For 8 films with (100) faces that contain oxygen, the band gap and mean nearest-neighbour distance were calculated in the unnamed plane-wave code at the PBE level and are listed below.

| crystal | crystal structure | film | band gap (eV) | mean nearest-neighbour distance (Å) |
|---|---|---|---|---|
| RuWO4(100) | Cmmm | 6.8 Å | 0.000 | 1.899 |
| Y2BiO2(100) | I4/mmm | 9.7 Å | 0.000 | 2.402 |
| Ba2PdO3(100) | – | 10 Å, Ba at the surface | 0.000 | 2.208 |
| HfNbO4(100) | Pmmn | 5.4 Å | 0.000 | 2.039 |
| LiTiO2(100) | I4_1/amd | 8.1 Å | 0.000 | 1.989 |
| SrNb2PbO6(100) | I-42m | 5.7 Å | 0.000 | 2.029 |
| TiNbO4(100) | P-42_1m | 9.5 Å | 0.147 | 1.904 |
| Al2O3(100) | C2/m | 17.4 Å | 4.271 | 1.800 |

Band gap and mean nearest-neighbour distance tend to move in opposite directions here, with some exceptions. Compare TiNbO4(100) with RuWO4(100). The band gap of TiNbO4(100) is larger (0.147 eV against 0.000 eV), yet its mean nearest-neighbour distance (1.904 Å) is larger than that of RuWO4(100) (1.899 Å). The largest mean nearest-neighbour distance in the table belongs to Y2BiO2(100) (2.402 Å), the smallest to Al2O3(100) (1.800 Å).